The table lists the surface energy relative to the bulk and H2 and minimum direct gap of 11 films that contain germanium, all calculated with r2SCAN in GPAW.

| crystal | crystal structure | film | surface energy against bulk and H2 (J/m²) | minimum direct gap (eV) |
|---|---|---|---|---|
| SiGe4(100) | C2/m | 17.2 Å, H-capped | 0.50 | 1.18 |
| GeSn(10-10) | wurtzite | 7.5 Å, H-capped | 0.37 | 1.10 |
| SiGe5(010) | Imm2 | 12.1 Å, H-capped | 0.36 | 1.21 |
| Ge3Sn(11-20) | P3m1 | 8.3 Å, H-capped | 0.34 | 1.51 |
| SiGe(0001) | P-6m2 | 12.9 Å, H-capped | 0.30 | 1.07 |
| Si3Ge2Sn(11-20) | P3m1 | 6.0 Å, H-capped | 0.20 | 1.72 |
| Si2Ge(11-20) | P3m1 | 5.8 Å, H-capped | 0.20 | 1.75 |
| Si5Ge(100) | Imm2 | 5.8 Å, H-capped | 0.18 | 1.69 |
| Si4GeSn(11-20) | P3m1 | 6.1 Å, H-capped | 0.15 | 1.68 |
| Si3GeSn2(11-20) | P3m1 | 4.1 Å, H-capped | 0.11 | 2.18 |
| GeSiC2(100) | P-4m2 | 7.9 Å, H-capped | -0.20 | 2.62 |

The surface energy relative to the bulk and H2 spans from GeSiC2(100), at -0.20 J/m², to SiGe4(100), at 0.50 J/m². As the surface energy relative to the bulk and H2 goes up, the minimum direct gap mostly goes down. Take Si2Ge(11-20) and Si4GeSn(11-20): the surface energy relative to the bulk and H2 is higher for Si2Ge(11-20) (0.20 J/m² against 0.15 J/m²), but the minimum direct gap is larger (1.75 eV against 1.68 eV).